# Crystals of space group Cm: formation energy and density

Listed here are 8 crystals of space group Cm with their formation energy and density. The values come from calculations with PBEsol, run in VASP 6.6.1. The mean atomic mass is not a calculated result. It follows from the chemical formula.

| crystal | formation energy (eV/atom) | density (g/cm³) | mean atomic mass (u) |
|---|---|---|---|
| Mg5HgTe6 | -0.702 | 4.48 | 91 |
| Al2B4Sb2AsP3 | 0.024 | 4.14 | 42 |
| ZrTi2Pb3O9 | -2.463 | 8.04 | 64 |
| MgZnHg6Se2S6 | -0.382 | 6.79 | 103 |
| In5Ag4AuSn2 | -0.036 | 9.28 | 120 |
| KLi3Tl2I3Br3 | -1.286 | 5.05 | 91 |
| AlIn6Sb2As5 | -0.167 | 5.44 | 95 |
| MgCd7O8 | -1.227 | 6.22 | 59 |

No clear relation between formation energy and mean atomic mass appears in this table. Al2B4Sb2AsP3 shows the highest formation energy in the table (0.024 eV/atom), while ZrTi2Pb3O9 shows the lowest (-2.463 eV/atom).